# A look at the electron affinity and ionisation energy of films that contain chlorine

Using SIESTA and vdW-DF-cx, I worked out the electron affinity and ionisation energy of 6 films that contain chlorine. The results are gathered in the table.

<table>
<tr><th>crystal</th><th>crystal structure</th><th>film</th><th>electron affinity (eV)</th><th>ionisation energy (eV)</th></tr>
<tr><td>LiAgCl2(11-20)</td><td>R3m</td><td>4.0 Å</td><td>3.0</td><td>6.52</td></tr>
<tr><td>NaCl(001)</td><td>rock salt</td><td>14.0 Å</td><td>1.2</td><td>6.44</td></tr>
<tr><td>LiCl(11-20)</td><td>wurtzite</td><td>11.8 Å</td><td>1.6</td><td>7.48</td></tr>
<tr><td>AgCl(110)</td><td>–</td><td>10 Å, Ag at the surface</td><td>4.4</td><td>5.37</td></tr>
<tr><td>Ag3Au2Cl5(110)</td><td>–</td><td>10 Å, Au at the surface</td><td>5.6</td><td>5.63</td></tr>
<tr><td>Cu2Ag3Cl5(110)</td><td>–</td><td>10 Å, Cu at the surface</td><td>4.9</td><td>5.64</td></tr>
</table>

As a rule of thumb, the electron affinity and the ionisation energy pull in opposite directions here: where the electron affinity is larger, the ionisation energy tends to be lower. LiAgCl2(11-20) and NaCl(001) break the pattern. With 3.0 eV, LiAgCl2(11-20) has the larger electron affinity (against 1.2 eV for NaCl(001)), while its ionisation energy of 6.52 eV is higher than the 6.44 eV of NaCl(001).